**Calculated density, formation energy and lattice parameter a of crystals of space group P-3m1 that contain tellurium**

The table below lists density, formation energy and lattice parameter a for 13 crystals of space group P-3m1 that contain tellurium, all calculated with rev-vdW-DF2 in Quantum ESPRESSO.

| crystal | density (g/cm³) | formation energy (eV/atom) | a (Å) |
|---|---|---|---|
| Mo2Te3Se | 7.445 | -0.31 | 3.486 |
| HfTeSe | 7.737 | -1.08 | 3.832 |
| InGe2SbTe5 | 6.308 | -0.13 | 4.239 |
| PtTeSe | 9.740 | -0.32 | 3.943 |
| Ga2Ge2Te5 | 6.237 | -0.14 | 4.123 |
| GeSb4Te7 | 6.371 | -0.12 | 4.307 |
| TiPdTe4 | 6.982 | -0.46 | 3.945 |
| Ga2Sn2Te5 | 6.395 | -0.21 | 4.219 |
| ZrPdTe4 | 7.072 | -0.57 | 4.008 |
| Mo3Te2Se4 | 7.192 | -0.32 | 3.378 |
| GeSb4Te4 | 6.343 | -0.09 | 4.317 |
| TaMoTe3Se | 8.192 | -0.33 | 3.552 |
| WMoTe3Se | 8.440 | -0.21 | 3.487 |

Crystals with a higher density tend to have a smaller lattice parameter a. Against the trend, PtTeSe combines a higher density than Mo3Te2Se4 (9.740 g/cm³ versus 7.192 g/cm³) with a larger lattice parameter a (3.943 Å versus 3.378 Å).

A further exception is GeSb4Te7: its density of 6.371 g/cm³ is higher than the 6.237 g/cm³ of Ga2Ge2Te5, yet its lattice parameter a of 4.307 Å is larger than that of Ga2Ge2Te5 (4.123 Å). The lattice parameter a ranges from 3.378 Å for Mo3Te2Se4 to 4.317 Å for GeSb4Te4. Averaged over the 4 crystals that contain molybdenum, the lattice parameter a is 3.476 Å, against 4.104 Å for the rest. Whether each of these crystals can actually be made is not shown by such calculations. Some of them exist only on paper.